We calculated the volume per atom and lattice parameter b of 7 crystals of space group Cmcm that contain tellurium with PBE+U, using VASP, and list them in the following table. Mean atomic masses follow directly from the formulas and are not calculation results.

| crystal | volume per atom (Å³) | mean atomic mass (u) | b (Å) |
|---|---|---|---|
| CsLi3Gd2Te5 | 32.39 | 100.57 | 16.55 |
| BaGdCuTe3 | 32.18 | 123.49 | 14.97 |
| RbGd2Au3Te5 | 34.14 | 148.08 | 17.53 |
| CsGd2Ag3Te5 | 32.44 | 128.09 | 16.47 |
| RbGd2Ag3Te5 | 31.72 | 123.78 | 16.28 |
| BaGdAgTe3 | 33.34 | 130.88 | 15.17 |
| CsGdCdTe3 | 39.73 | 130.89 | 17.36 |

- Crystals with a higher mean atomic mass tend to have a larger volume per atom as well.
- RbGd2Ag3Te5 runs against this trend: its mean atomic mass is higher than that of CsLi3Gd2Te5 (123.78 u against 100.57 u), yet its volume per atom is smaller (31.72 Å³ against 32.39 Å³).
- Of all entries, CsGdCdTe3 has the largest volume per atom, at 39.73 Å³, and RbGd2Ag3Te5 the smallest volume per atom, at 31.72 Å³.